Properties of crystals that contain tin: minimum optical phonon frequency, density and maximum zone-centre phonon frequency without LO shift

Calculations with MACE-MPA-0 in MACE supplied the minimum optical phonon frequency, density and maximum zone-centre phonon frequency without LO shift shown below for 13 crystals that contain tin.

\begin{tabular}{lrrrr}
\hline
crystal & structure & min. optical phonon at Γ (cm⁻¹) & density (g/cm³) & max. phonon at Γ, no LO shift (cm⁻¹) \\
\hline
Au2PdSn & F-43m & 80 & 13.868 & 115.86 \\
AlCu2Sn3 & Fmm2 & 51 & 7.098 & 149.62 \\
InCu3Ag2Sn2 & Pm & 35 & 8.390 & 173.88 \\
ZrSnTe & P4/nmm & 78 & 7.645 & 181.31 \\
MoSiSn & P3\_212 & 74 & 8.266 & 248.19 \\
SiGeSn2Se8 & Cmm2 & -75 & 5.211 & 256.78 \\
SiGe7Sn2 & R3m & 33 & 5.086 & 336.35 \\
Si6SnC & P-42m & 96 & 3.309 & 463.55 \\
TiZn2SnO6 & C2/m & -203 & 5.162 & 704.08 \\
Si4SnC5 & P3m1 & 92 & 4.151 & 825.93 \\
Ge2Sn5C3 & R3m & 17 & 6.066 & 897.68 \\
Si3SnO8 & Pmmm & 142 & 4.963 & 939.89 \\
SiSnPbO6 & P2 & -102 & 4.159 & 970.57 \\
\hline
\end{tabular}

The density is highest for Au2PdSn and lowest for Si6SnC, the two values being 13.868 g/cm³ and 3.309 g/cm³. On the whole, the density is lower where the maximum zone-centre phonon frequency without LO shift is higher. One exception is Ge2Sn5C3: its maximum zone-centre phonon frequency without LO shift of 897.68 cm⁻¹ is higher than the 336.35 cm⁻¹ of SiGe7Sn2, but its density, 6.066 g/cm³, is higher than that of SiGe7Sn2, 5.086 g/cm³. Crystals that contain silicon, 7 in number, show a mean density of 5.021 g/cm³, compared with 8.038 g/cm³ for the rest. Where the table gives a phonon frequency with a minus sign, the frequency is imaginary, and the structure cannot be regarded as stable in this form.